Point defects in crystals that contain carbon: defect formation energy and density of states near the Fermi level

For 8 point defects in crystals that contain carbon, the defect formation energy and density of states near the Fermi level were calculated with PBE using Quantum ESPRESSO 7.5, and the results are collected in the table below.

| crystal | crystal structure | defect | defect formation energy (eV) | DOS within 0.4 eV of the Fermi level (states/eV per atom) |
|---|---|---|---|---|
| Si2Ge3C3 | P3m1 | O interstitial, cell of 33 atoms | −1.461 | 0.116 |
| TaNbC | P3m1 | Ta-on-Nb antisite, cell of 27 atoms | −0.146 | 0.369 |
| Ti4AlGaC2 | P-6m2 | N interstitial, cell of 33 atoms | −0.992 | 0.436 |
| Hf4CS2N | P-3m1 | N vacancy, cell of 31 atoms | 2.833 | 0.347 |
| TiTaCN | R3m | Ti vacancy, cell of 27 atoms | 3.788 | 0.273 |
| Ti2CN | R-3m | C-on-N antisite, cell of 28 atoms | 1.696 | 0.303 |
| V3CN2 | P-3m1 | V vacancy (next to 6 N), cell of 23 atoms | 1.585 | 0.649 |
| LiB2C4 | Cmmm | Li vacancy, cell of 27 atoms | 2.334 | 0.222 |

Within this table, the density of states near the Fermi level and the defect formation energy show no clear relation to each other. The highest density of states near the Fermi level in the table belongs to the V vacancy in V3CN2, at 0.649 states/eV per atom, while the lowest is that of the O interstitial in Si2Ge3C3, at 0.116 states/eV per atom.

All defects are neutral, and their energies refer to the exchange of atoms with the pure elements.